We calculated the formation energy and volume per atom of 13 crystals of three elements with PBEsol, using VASP. The table shows the results. The mean atomic mass is taken from the formula, so it is not an output of the calculations.

```
crystal            formation energy (eV/atom)  volume per atom (Å³)  mean atomic mass (u)
K3I2Br (P4/mmm)                        -1.643                35.466                  75.2
LiInSn (P6_3/mmc)                      -0.196                23.195                  80.2
AgPbF6 (P-1)                           -1.576                16.438                  53.6
Li2CuGe (F-43m)                        -0.336                12.731                  37.5
Ti3CoS6 (R-3)                          -1.314                15.593                  39.5
Ga2Sb5N7 (R3m)                          0.337                17.546                  60.4
NiCu2Ag (I4/mmm)                        0.119                12.401                  73.4
CoAuSn2 (Pmma)                         -0.164                19.181                 123.3
MgMoO4 (Cmcm)                          -2.371                13.082                  30.7
KVO2 (P4/mmm)                          -0.987                12.482                  30.5
Ca2NbO4 (I4/mmm)                       -2.881                13.306                  33.9
YAlIr (Imma)                           -0.858                17.898                 102.7
Ge8Se5S3 (C2/m)                        -0.260                20.623                  67.0
```

K3I2Br has the largest volume per atom in the table, 35.466 Å³, and NiCu2Ag has the smallest, 12.401 Å³. The volume per atom and the mean atomic mass tend to rise together: a larger volume per atom usually goes with a higher mean atomic mass. Compared with NiCu2Ag, Ti3CoS6 has a larger volume per atom (15.593 Å³ against 12.401 Å³) but a lower mean atomic mass (39.5 u against 73.4 u), which runs against the trend. With a volume per atom of 12.401 Å³, NiCu2Ag is very close to KVO2 (12.482 Å³), but its mean atomic mass of 73.4 u differs clearly from the 30.5 u of KVO2.